Calculations with PBEsol, run in the unnamed code, gave the surface energy, work function and mean nearest-neighbour distance of 8 films with (010) faces, which are listed in the table.

| crystal | crystal structure | film | surface energy (J/m²) | work function (eV) | mean nearest-neighbour distance (Å) |
|---|---|---|---|---|---|
| CoIr2Ru(010) | Cm | 4.0 Å | 3.33 | 4.85 | 2.4348 |
| UReB4(010) | Cmmm | 13.9 Å | 3.04 | 3.19 | 1.9766 |
| Hf2NbVN4(010) | Cm | 4.7 Å | 2.82 | 3.74 | 2.0551 |
| WMoSi2Ge2(010) | Amm2 | 6.9 Å | 2.19 | 4.41 | 2.5438 |
| TiAl4Co(010) | Amm2 | 3.9 Å | 1.62 | 4.34 | 2.4364 |
| NiPdGe2(010) | P2_1/m | 7.0 Å | 1.51 | 4.59 | 2.3499 |
| NiCuAgSn(010) | P2_1/m | 6.5 Å | 1.14 | 4.62 | 2.5910 |
| AlSb(010) | Cm | 9.6 Å | 0.39 | 4.32 | 2.6950 |

- Crystals with a larger mean nearest-neighbour distance mostly had a lower surface energy.
- The tendency did not hold for CoIr2Ru(010) and Hf2NbVN4(010). Although the mean nearest-neighbour distance of CoIr2Ru(010) was larger (2.4348 Å, compared with 2.0551 Å), its surface energy came out higher (3.33 J/m², compared with 2.82 J/m²).
- Likewise, NiPdGe2(010) had a surface energy of 1.51 J/m² while WMoSi2Ge2(010) had one of 2.19 J/m², which was higher, even though WMoSi2Ge2(010) had the larger mean nearest-neighbour distance (2.5438 Å against 2.3499 Å).
- With a mean nearest-neighbour distance of 2.4348 Å for CoIr2Ru(010) and 2.4364 Å for TiAl4Co(010), the two crystals were close in mean nearest-neighbour distance, yet their surface energy came out clearly apart, at 3.33 J/m² and 1.62 J/m².